For 8 crystals that contain yttrium I calculated the volume per atom and density of states near the Fermi level with LDA, using ABINIT. The results are in the table. The mean atomic mass was not a result of the calculations but followed from the formula.

```
crystal	structure	volume per atom (Å³)	mean atomic mass (u)	DOS within 0.2 eV of the Fermi level (states/eV per atom)
YSc2N3	P-3m1	11.876	36.8	0.033
YAs	rock salt	23.112	81.9	0.118
YCu2Pb	Heusler	17.781	105.8	0.316
YInCu2	Heusler	16.829	82.7	0.331
YB2	P6/mmm	11.573	36.8	0.335
YGa2	P6/mmm	19.538	76.1	0.403
YCu	CsCl type	19.311	76.2	0.571
YSi2	P6/mmm	18.115	48.4	0.578
```

Of all the crystals in the table, YSi2 came out with the highest density of states near the Fermi level, 0.578 states/eV per atom, while YSc2N3 came out with the lowest density of states near the Fermi level, 0.033 states/eV per atom. The volume per atom did not follow the density of states near the Fermi level in any clear way here.

The densities here were likely slightly high, since LDA usually gives volumes a little smaller than measured.